The table below lists 11 films with (100) faces that contain oxygen with their work function and mean nearest-neighbour distance. All values were calculated with LDA in SIESTA.

| crystal | crystal structure | film | work function (eV) | mean nearest-neighbour distance (Å) |
|---|---|---|---|---|
| Ca4SbPO(100) | I4mm | 6.8 Å | 3.0 | 2.49 |
| TiNbO4(100) | – | 10 Å, O at the surface | 5.0 | 1.92 |
| TiWO4(100) | P-42_1m | 9.6 Å | 5.2 | 1.88 |
| Ru2SeO3(100) | – | 9 Å, Se at the surface | 5.3 | 1.99 |
| Ir2SeO3(100) | – | 9 Å, Se at the surface | 5.3 | 2.01 |
| VO2(100) | rutile | 4.5 Å | 5.4 | 1.78 |
| IrRuO4(100) | P-42_1m | 6.7 Å | 5.8 | 1.91 |
| RuO2(100) | – | 9 Å, O at the surface | 5.9 | 1.91 |
| WO2(100) | rutile | 4.9 Å | 6.3 | 1.93 |
| IrO2(100) | – | 9 Å, O at the surface | 6.5 | 1.93 |
| SbO2(100) | C2/c | 8.7 Å | 7.2 | 2.01 |

In this table, the work function and the mean nearest-neighbour distance show no clear relation. The work function is largest for SbO2(100) (7.2 eV) and smallest for Ca4SbPO(100) (3.0 eV).